Using PBEsol calculations run in GPAW, the maximum atomic spin moment and density of states near the Fermi level were determined for 12 films with (110) faces that contain aluminium. The results are shown below.

```
crystal	crystal structure	film	max. spin moment of an atom (μB)	DOS within 0.2 eV of the Fermi level (states/eV per atom)
MnAl2Cu(110)	P4/mmm	4.0 Å	2.9	0.586
Al2CoIr(110)	P4/mmm	8.3 Å	0.0	0.605
AlFeCo2(110)	–	8 Å, Al at the surface	2.6	0.651
Al2CoAg(110)	P4/mmm	6.1 Å	0.4	0.707
MnAlCdCu(110)	P4mm	6.0 Å	3.3	0.736
MnAl(110)	P4/mmm	7.7 Å	2.6	0.743
VAlFeCo(110)	F-43m	6.0 Å	0.7	0.838
AlFe(110)	CsCl type	8.3 Å	1.9	0.936
AlFe3Co2(110)	P4/mmm	5.9 Å	2.9	0.942
Ti2ZnAl(110)	–	9 Å, Al at the surface	0.2	0.967
AlFe2Co(110)	P4/mmm	5.7 Å	2.4	1.078
Ti5Al3Cu2(110)	–	10 Å, Cu at the surface	0.8	1.106
```

Comparing the maximum atomic spin moment with the density of states near the Fermi level across the table reveals no clear trend. Of the crystals listed, Ti5Al3Cu2(110) has the highest density of states near the Fermi level (1.106 states/eV per atom), while the lowest density of states near the Fermi level belongs to MnAl2Cu(110) (0.586 states/eV per atom).